The table lists 10 crystals that contain carbon with their mean nearest-neighbour distance, formation energy and density. Every value comes from my MACE-MPA-0 calculations in MACE 0.3.16.

| crystal | structure | mean nearest-neighbour distance (Å) | formation energy (eV/atom) | density (g/cm³) |
|---|---|---|---|---|
| Sn2C | P3m1 | 2.365 | 0.587 | 6.570 |
| TaCrWC | P-3m1 | 2.275 | 0.023 | 13.365 |
| TaMoCN | P4/mmm | 2.192 | -0.479 | 11.943 |
| MoC | P6_3/mmc | 2.191 | -0.060 | 8.703 |
| TaNbC2 | Pm | 2.174 | -0.122 | 10.066 |
| Si4Ge3C | P-43m | 2.149 | 0.210 | 3.871 |
| Ti3Nb3C4 | P3m1 | 2.136 | -0.556 | 6.003 |
| TiVC2 | P4/mmm | 2.116 | -0.708 | 5.377 |
| Ti8CN3 | C222 | 2.059 | -1.156 | 4.665 |
| Si4GeC3O16 | C2 | 1.487 | -2.038 | 2.784 |

There is a loose tendency for crystals with a higher formation energy to have a larger mean nearest-neighbour distance too. Compare Si4Ge3C with TaMoCN. The formation energy of Si4Ge3C is 0.210 eV/atom, that of TaMoCN -0.479 eV/atom, but the mean nearest-neighbour distance of Si4Ge3C, 2.149 Å, is smaller than that of TaMoCN, 2.192 Å. The spread in mean nearest-neighbour distance is set by Sn2C, at 2.365 Å, and Si4GeC3O16, at 1.487 Å. I should add that these calculations say nothing about whether every one of these crystals can be made. Some are known only on paper.